Calculated substitution energy, change in volume per atom and maximum gap near the Fermi level for point defects in crystals that contain gallium

For 8 point defects in crystals that contain gallium, PBE calculations in GPAW yield the substitution energy, change in volume per atom and maximum gap near the Fermi level shown in the table.

```
crystal      crystal structure                      defect  substitution energy (eV)  change in volume (%)  max. gap near the Fermi level (eV)
Na2Ga2Se3                 C2/m   S-doped, cell of 28 atoms                    -0.139                -1.014                               1.231
VGaC2                      R3m   W-doped, cell of 28 atoms                     0.186                 0.989                               0.571
Al3Ga2InAs6                 Cm  Sb-doped, cell of 24 atoms                     0.593                 1.931                               0.499
Ga7Te10                    R32  Sb-doped, cell of 34 atoms                     0.658                 1.899                               0.923
AlGaSbAs                   R3m  Pb-doped, cell of 28 atoms                     1.232                 2.977                               0.367
GaCuSeS             I2_12_12_1  Hg-doped, cell of 32 atoms                     1.479                 1.516                               0.262
AlGa5As6                    R3  Si-doped, cell of 24 atoms                     1.502                -0.202                               0.334
GaAlAs2                 Pmn2_1  Pb-doped, cell of 32 atoms                     1.902                 2.769                               0.416
```

Crystals with a higher substitution energy mostly have a smaller maximum gap near the Fermi level. One exception is Pb-doped GaAlAs2 compared with Hg-doped GaCuSeS. Its substitution energy is higher (1.902 eV against 1.479 eV), while its maximum gap near the Fermi level is larger (0.416 eV against 0.262 eV). The mean maximum gap near the Fermi level is 0.404 eV over the 4 crystals that contain aluminium and 0.747 eV over the others.

All defects are neutral, and their energies refer to atoms exchanged with the pure elements.